Films that contain oxygen: calculated mean nearest-neighbour distance, net spin moment per atom and density of states near the Fermi level

For 10 films that contain oxygen we collect here the mean nearest-neighbour distance, net spin moment per atom and density of states near the Fermi level, obtained from calculations with PBE in the unnamed plane-wave code.

| crystal | crystal structure | film | mean nearest-neighbour distance (Å) | net moment per atom (μB) | DOS within 0.2 eV of the Fermi level (states/eV per atom) |
|---|---|---|---|---|---|
| VTeO(100) | Cmmm | 9.6 Å | 2.11 | 0.35 | 0.631 |
| SrEuO2(110) | P4/mmm | 7.7 Å | 2.50 | 1.73 | 0.657 |
| CoCu2O3(100) | Pmmn | 7.6 Å | 1.86 | 0.44 | 0.737 |
| V2SO3(100) | – | 9 Å, S at the surface | 1.92 | 0.33 | 0.379 |
| LiLaVO4(100) | P4/nmm | 3.8 Å | 1.93 | 0.14 | 0.343 |
| VO2(001) | rutile | 5.7 Å | 1.78 | 0.33 | 0.494 |
| Cu3SeO2(101) | – | 8 Å, Se at the surface | 1.99 | 0.05 | 0.429 |
| SrRuO3(001) | Pnma | 5.6 Å | 2.03 | 0.39 | 0.462 |
| Mg3Zn4Cu2O9(010) | – | 15 Å, Cu at the surface | 1.95 | 0.10 | 0.194 |
| TiTaO4(110) | I4_1md | 4.8 Å | 1.90 | 0.17 | 0.455 |

On the whole, the net spin moment per atom is larger in crystals whose density of states near the Fermi level is higher, although not in every case. A counterexample is provided by Cu3SeO2(101) and LiLaVO4(100). With a density of states near the Fermi level of 0.429 states/eV per atom, Cu3SeO2(101) lies above LiLaVO4(100) at 0.343 states/eV per atom, but its net spin moment per atom, at 0.05 μB, is smaller than the 0.14 μB found for LiLaVO4(100). The net spin moment per atom spans a range from 0.05 μB for Cu3SeO2(101) to 1.73 μB for SrEuO2(110).